## Substitution energy, maximum gap near the Fermi level and change in volume per atom of point defects in crystals that contain hafnium

Below are the substitution energy, maximum gap near the Fermi level and change in volume per atom of 7 point defects in crystals that contain hafnium. The values are results of PBE+D3(BJ) calculations carried out with GPAW 26.7.0.

\begin{tabular}{lrrrrr}
\hline
crystal & crystal structure & defect & substitution energy (eV) & max. gap near the Fermi level (eV) & change in volume (\%) \\
\hline
ZrHfSnS6 & P3m1 & Bi-doped, cell of 36 atoms & 4.96 & 0.809 & 2.11 \\
ZrHfS4 & P-3m1 & Se-doped, cell of 24 atoms & 0.56 & 0.655 & 0.87 \\
ZrHf3SeS7 & Cm & Y-doped, cell of 24 atoms & 0.34 & 0.475 & 0.72 \\
HfSnSe4 & P-3m1 & I-doped, cell of 24 atoms & 0.13 & 0.365 & 1.43 \\
HfSe2 & CdI2 type & Lu-doped, cell of 27 atoms & -0.11 & 0.314 & 0.12 \\
HfS2 & CdI2 type & Cl-doped, −3\% biaxial strain in the (0001) plane, cell of 27 atoms & -0.28 & 0.687 & 0.47 \\
Zr2HfSeS5 & P3m1 & Br-doped, cell of 36 atoms & -0.53 & 0.522 & -0.04 \\
\hline
\end{tabular}

The highest substitution energy in the table is that of Bi-doped ZrHfSnS6, 4.96 eV, and the lowest is that of Br-doped Zr2HfSeS5, -0.53 eV. For most crystals in the table, a larger change in volume per atom corresponds to a higher substitution energy. I-doped HfSnSe4 has a larger change in volume per atom than Se-doped ZrHfS4 (1.43 % against 0.87 %), but its substitution energy is lower (0.13 eV against 0.56 eV). Separating the 4 crystals that contain selenium from the others gives mean substitution energies of -0.04 eV and 1.75 eV, respectively. The defect energies refer to neutral defects, with atoms exchanged with the pure elements.